The following table contains calculated values: the maximum atomic spin moment and distance to the site's neighbours of 10 point defects in crystals that contain bromine, obtained with PBE in the unnamed code.

\begin{tabular}{lrrrr}
\hline
crystal & crystal structure & defect & max. spin moment of an atom (μB) & mean distance to neighbours (Å) \\
\hline
Pb2BrClF2 & P4mm & O-doped, cell of 24 atoms & 0.37 & 2.91 \\
CdBr2 & – & Au-doped, sheet, cell of 36 atoms & 0.37 & 2.84 \\
Cs2SnI3Br3 & Fmm2 & Se-doped, cell of 36 atoms & 0.38 & 2.56 \\
PbBr2 & – & 25\% Sb, sheet & 0.38 & 3.11 \\
AuBr & Fddd & 25\% S, +2\% biaxial strain in the (110) plane & 0.36 & 2.24 \\
MnBr2 & – & 14.3\% Li, sheet & 4.29 & 2.74 \\
Sc2Br3F3 & – & Se-doped, sheet, cell of 32 atoms & 0.49 & 2.82 \\
Ti2Br3Cl3 & – & Ru-doped, sheet, cell of 32 atoms & 0.77 & 2.47 \\
SrHBr & P4/nmm & Te-doped, cell of 48 atoms & 0.43 & 3.30 \\
V2Br3Cl3 & – & 8.33\% S, sheet & 1.76 & 2.23 \\
\hline
\end{tabular}

No clear connection between the maximum atomic spin moment and the distance to the site's neighbours can be seen among these crystals. The maximum atomic spin moment is largest for MnBr2 with 14.3% Li, at 4.29 μB, and smallest for AuBr with 25% S, at 0.36 μB.